The table lists the Debye temperature, longitudinal speed of sound and band gap of 11 crystals of space group C2/c, as calculated with PBEsol in the unnamed code.

<table>
<tr><th>crystal</th><th>elastic Debye temperature (K)</th><th>longitudinal speed of sound (km/s)</th><th>band gap (eV)</th></tr>
<tr><td>Sc2GeO5</td><td>570</td><td>7.640</td><td>4.2</td></tr>
<tr><td>Mn5B2</td><td>613</td><td>7.398</td><td>0.0</td></tr>
<tr><td>Fe5B2</td><td>604</td><td>7.001</td><td>0.0</td></tr>
<tr><td>SrCoGe2O6</td><td>414</td><td>5.628</td><td>0.2</td></tr>
<tr><td>LaBiO4</td><td>354</td><td>4.939</td><td>1.0</td></tr>
<tr><td>Na3ClF2</td><td>335</td><td>4.340</td><td>4.9</td></tr>
<tr><td>BaTiS4</td><td>220</td><td>4.009</td><td>1.3</td></tr>
<tr><td>TiO2</td><td>242</td><td>3.845</td><td>3.6</td></tr>
<tr><td>Sn3TeSe2</td><td>237</td><td>3.796</td><td>0.0</td></tr>
<tr><td>Sr3Si2Sb4</td><td>226</td><td>3.728</td><td>0.4</td></tr>
<tr><td>AlInSe2</td><td>182</td><td>2.844</td><td>0.0</td></tr>
</table>

The longitudinal speed of sound shows no clear dependence on the band gap among these crystals. Measured band gaps are usually larger than those calculated with PBEsol.